**Computed lattice parameter a, density of states near the Fermi level and formation energy across crystals of space group Pm-3m that contain nitrogen**

Here we compare lattice parameter a, density of states near the Fermi level and formation energy for 17 crystals of space group Pm-3m that contain nitrogen. The values come from calculations with PBEsol, run in Quantum ESPRESSO.

```
crystal	a (Å)	DOS within 0.2 eV of the Fermi level (states/eV per atom)	formation energy (eV/atom)
Hg3NF3	4.79	0.12	-0.5384
Zr4C3N	4.64	0.20	-1.2360
Zr3HfCN3	4.57	0.28	-1.7390
In4CN3	4.67	0.32	0.4791
Mg3CdN	4.33	0.32	-0.3851
La3GaN4	5.11	0.35	-0.8340
Mg4N	4.39	0.37	-0.2331
Ti3CrN4	4.18	0.39	-1.6153
Zr3NbN4	4.51	0.39	-1.7689
GaW3N	4.08	0.48	0.0148
La3AlN	5.03	0.51	-0.8080
CdNi3N	3.80	0.63	-0.1503
Mn3GaN	3.72	0.67	-0.4313
GaCo3N	3.69	0.67	-0.2269
Mn3ZnN	3.73	0.78	-0.3137
Sc3MoN	4.34	1.03	-0.6124
Fe3NiN	3.71	1.07	-0.1350
```

The largest lattice parameter a belongs to La3GaN4 (5.11 Å). The smallest lattice parameter a belongs to GaCo3N (3.69 Å). Crystals with a larger lattice parameter a mostly have a lower density of states near the Fermi level. The trend is not strict.

One exception is La3AlN compared with Mg3CdN. The lattice parameter a of La3AlN is larger (5.03 Å against 4.33 Å). Its density of states near the Fermi level, 0.51 states/eV per atom, is still higher than the 0.32 states/eV per atom of Mg3CdN. By lattice parameter a, Mg4N and Sc3MoN are almost equal (4.39 Å and 4.34 Å). By density of states near the Fermi level, they are not: 0.37 states/eV per atom against 1.03 states/eV per atom.